## Crystals that contain cobalt: basal-plane product of resistivity and mean free path, Poisson's ratio, longitudinal speed of sound and c-axis Drude plasma energy

Calculated values of the basal-plane product of resistivity and mean free path, Poisson's ratio, longitudinal speed of sound and c-axis Drude plasma energy follow for 10 crystals that contain cobalt. The method is PBEsol, and the program is VASP.

| crystal | basal-plane product of resistivity and mean free path (×10⁻¹⁶ Ω m²) | Poisson's ratio | longitudinal speed of sound (km/s) | c-axis Drude plasma energy (eV) |
|---|---|---|---|---|
| TaCo2Ru (P4/mmm) | 7.0 | 0.287 | 5.96 | 5.7 |
| CoNiPt2 (I4/mmm) | 5.2 | 0.300 | 5.00 | 5.6 |
| CoRu2W (P4/mmm) | 6.9 | 0.275 | 6.30 | 5.6 |
| CoAs (NiAs type) | 7.5 | 0.304 | 5.94 | 5.2 |
| LaCo2Si2 (I4/mmm) | 17.5 | 0.250 | 5.97 | 5.2 |
| CoAuSn4 (P4/mmm) | 15.2 | 0.372 | 3.63 | 5.1 |
| ScCo2Si2 (I4/mmm) | 16.6 | 0.263 | 7.40 | 4.9 |
| Al2CoRu (P4/mmm) | 9.5 | 0.250 | 7.18 | 4.8 |
| AlGa2Co2 (P-3m1) | 7.7 | 0.286 | 5.98 | 4.6 |
| TiAlCoCu (P4mm) | 9.6 | 0.308 | 6.26 | 3.7 |

Crystals with a higher longitudinal speed of sound mostly have a lower Poisson's ratio. Compare TiAlCoCu with TaCo2Ru: the longitudinal speed of sound is 6.26 km/s and 5.96 km/s, so TiAlCoCu has the higher longitudinal speed of sound. The Poisson's ratio of TiAlCoCu (0.308) is nevertheless higher than that of TaCo2Ru (0.287).

CoRu2W and LaCo2Si2 deviate too: the higher longitudinal speed of sound belongs to CoRu2W (6.30 km/s, against 5.97 km/s for LaCo2Si2), but so does the higher Poisson's ratio (0.275, against 0.250). The longitudinal speed of sound ranges from 3.63 km/s for CoAuSn4 to 7.40 km/s for ScCo2Si2.